Band gap and volume per atom in a set of crystals of space group Pmmn that contain oxygen

All 11 crystals of space group Pmmn that contain oxygen in the table were run with PBEsol in Quantum ESPRESSO, and the columns give band gap and volume per atom.

| crystal | band gap (eV) | volume per atom (Å³) |
|---|---|---|
| Li5AlO4 | 4.95 | 9.3 |
| CaMgO2 | 4.31 | 11.5 |
| CaZnO2 | 2.45 | 11.5 |
| MgZnO2 | 2.37 | 9.5 |
| BaSrO4 | 2.28 | 15.0 |
| HfTiO4 | 2.27 | 10.3 |
| HfGeO4 | 1.15 | 10.4 |
| MgHgO2 | 0.00 | 12.3 |
| CaFe2S2O | 0.00 | 16.5 |
| SrFe2S2O | 0.00 | 18.1 |
| BaFe2S2O | 0.00 | 19.7 |

By and large, the volume per atom is smaller for crystals whose band gap is larger. An exception shows up with CaMgO2, whose band gap of 4.31 eV is larger than that of HfTiO4 (2.27 eV). Its volume per atom, 11.5 Å³, is nonetheless larger than the 10.3 Å³ of HfTiO4. For Li5AlO4 the volume per atom is 9.3 Å³, the smallest in the set, whereas BaFe2S2O reaches 19.7 Å³, the largest.